### Defect formation energy and maximum gap near the Fermi level of point defects in crystals that contain gold

Using CP2K with PBE, we computed the defect formation energy and maximum gap near the Fermi level of 6 point defects in crystals that contain gold. The table gives the values.

```json
[
  {"crystal": "CrAuO2", "crystal structure": "R-3m", "defect": "Cr-on-Au antisite, cell of 28 atoms", "defect formation energy (eV)": -1.206, "max. gap near the Fermi level (eV)": 0.2},
  {"crystal": "LiAuS", "crystal structure": "Fddd", "defect": "Li interstitial, cell of 25 atoms", "defect formation energy (eV)": 0.208, "max. gap near the Fermi level (eV)": 1.3},
  {"crystal": "CrAuS2", "crystal structure": "R-3m", "defect": "O interstitial, cell of 29 atoms", "defect formation energy (eV)": 1.292, "max. gap near the Fermi level (eV)": 0.8},
  {"crystal": "Na4CuAuP2", "crystal structure": "C2/m", "defect": "P vacancy, cell of 31 atoms", "defect formation energy (eV)": 2.510, "max. gap near the Fermi level (eV)": 0.5},
  {"crystal": "YAuO2", "crystal structure": "P6_3/mmc", "defect": "O vacancy, −1.5% biaxial strain in the (0001) plane, cell of 31 atoms", "defect formation energy (eV)": 3.608, "max. gap near the Fermi level (eV)": 2.5},
  {"crystal": "KAuF4", "crystal structure": "I4/mcm", "defect": "K vacancy, cell of 23 atoms", "defect formation energy (eV)": 6.292, "max. gap near the Fermi level (eV)": 2.4}
]
```

Of the crystals in the table, the O vacancy in YAuO2 had the largest maximum gap near the Fermi level (2.5 eV) and the Cr-on-Au antisite in CrAuO2 the smallest maximum gap near the Fermi level (0.2 eV). On the whole, the defect formation energy tended to be higher where the maximum gap near the Fermi level was larger. The trend did not hold for the Li interstitial in LiAuS and the P vacancy in Na4CuAuP2: the Li interstitial in LiAuS had the larger maximum gap near the Fermi level (1.3 eV, against 0.5 eV for the P vacancy in Na4CuAuP2), but its defect formation energy, 0.208 eV, was lower than that of the P vacancy in Na4CuAuP2, 2.510 eV. Defect energies are for neutral defects, with atoms exchanged with the pure elements.